The following table gathers calculated effective hole mass and band gap for 14 crystals that contain niobium. The calculations were performed in VASP at the mBJ level. Structural relaxation had been carried out in advance with r2SCAN.

| crystal | hole mass (mₑ) | band gap (eV) |
|---|---|---|
| Ta3NbN4 (C2) | 0.220 | 0.741 |
| NbInPb2O6 (P4/mmm) | 0.746 | 1.579 |
| NbAlSn2O6 (Amm2) | 0.620 | 1.635 |
| NbAlPb2O6 (Amm2) | 0.599 | 1.919 |
| NbNO (C2/m) | 1.368 | 2.233 |
| NbAlO4 (Cmmm) | 1.942 | 2.347 |
| Ca2NbBiO6 (I4/m) | 0.463 | 2.568 |
| ScNbO4 (P-4m2) | 1.443 | 2.827 |
| Ta3NbAl4O16 (Immm) | 1.878 | 2.855 |
| LaNbO4 (Cmmm) | 1.488 | 2.955 |
| Nb2Pb3O8 (C2) | 1.323 | 3.881 |
| LaYTaNbO8 (P2) | 2.610 | 4.255 |
| LuYTaNbO8 (P2) | 2.259 | 4.331 |
| Y2TaNbO8 (P2) | 2.165 | 4.339 |

At 2.610 mₑ, the effective hole mass of LaYTaNbO8 is the largest in the table, whereas that of Ta3NbN4, at 0.220 mₑ, is the smallest. Taken as a whole, the table shows the band gap increasing with the effective hole mass, albeit not in every case.

Compare NbAlO4 with Nb2Pb3O8: the effective hole mass is larger for NbAlO4 (1.942 mₑ, against 1.323 mₑ), whereas the band gap is smaller (2.347 eV, against 3.881 eV). A mean effective hole mass of 2.345 mₑ is found for the 3 crystals that contain yttrium, and one of 1.099 mₑ for the remaining crystals.